Given below are Fermi velocity and formation energy of 7 crystals that contain hafnium, as calculated with r2SCAN using VASP 6.6.1.

| crystal | mean Fermi velocity (×10⁵ m/s) | formation energy (eV/atom) |
|---|---|---|
| MgHf2Nb (Pmm2) | 2.2 | 0.1808 |
| HfVCN (R3m) | 4.1 | −1.2089 |
| HfTaCN (R3m) | 7.8 | −1.3057 |
| HfCu (CsCl type) | 2.5 | −0.0778 |
| HfTiSiGe (Cmm2) | 4.0 | −0.4642 |
| HfWSi (I4mm) | 4.5 | −0.2195 |
| HfN (rock salt) | 11.1 | −1.9874 |

The formation energy ranges from −1.9874 eV/atom for HfN to 0.1808 eV/atom for MgHf2Nb. Where the formation energy is higher, the Fermi velocity is usually lower. The trend is not followed by HfWSi and HfVCN. The formation energy of HfWSi is higher (−0.2195 eV/atom, against −1.2089 eV/atom for HfVCN), while the Fermi velocity of HfWSi, at 4.5 ×10⁵ m/s, is higher than the 4.1 ×10⁵ m/s of HfVCN. The 3 crystals that contain nitrogen have a mean formation energy of −1.5007 eV/atom, the others a mean of −0.1452 eV/atom.